Calculated distance to the site's neighbours and change in volume per atom for point defects in crystals that contain lead

The table below lists the distance to the site's neighbours and change in volume per atom of 13 point defects in crystals that contain lead, all calculated with PET-OMat-S in UPET 0.3.1.

```
crystal    crystal structure                                                                defect  mean distance to neighbours (Å)  change in volume (%)
YPb3              Cu3Au type                                                              12.5% Ca                            3.478                 0.523
Au4PbBi                I-4m2   In-doped, −0.8% biaxial strain in the (001) plane, cell of 24 atoms                            3.369                -0.869
SnPb4S5                 R-3m                                                              6.67% Br                            3.207                 2.383
Pb4Se3S                Pm-3m                                            In-doped, cell of 32 atoms                            3.003                -0.878
PbSe2                 I4/mcm                                            Cl-doped, cell of 24 atoms                            3.002                 0.424
PbSnS2                  R-3m                                             P-doped, cell of 28 atoms                            2.877                -0.535
Ni3Pb2S2                R-3m  Sn-doped, −1.5% biaxial strain in the (0001) plane, cell of 28 atoms                            2.684                -1.124
PbS                rock salt                                                              6.25% Ir                            2.481                -2.758
SiGePbC                  R3m                                                               14.3% P                            2.242                 3.835
BaZr2PbO6               Pmm2                                                               16.7% F                            2.201                 1.260
Rb2PbO3               Cmc2_1                                            Sn-doped, cell of 36 atoms                            2.086                -1.026
PbO2                    Pa-3                                                              6.25% Ge                            1.978                -2.466
Si5PbN8                 R-3m                                             C-doped, cell of 28 atoms                            1.956                 0.530
```

The change in volume per atom ranges from -2.758 % for PbS with 6.25% Ir up to 3.835 % for SiGePbC with 14.3% P. If you compare the distance to the site's neighbours column with the change in volume per atom column, there is no clear pattern between them in this set. PbO2 with 6.25% Ge and C-doped Si5PbN8 have nearly the same distance to the site's neighbours (1.978 Å and 1.956 Å), but their change in volume per atom differs clearly: -2.466 % against 0.530 %.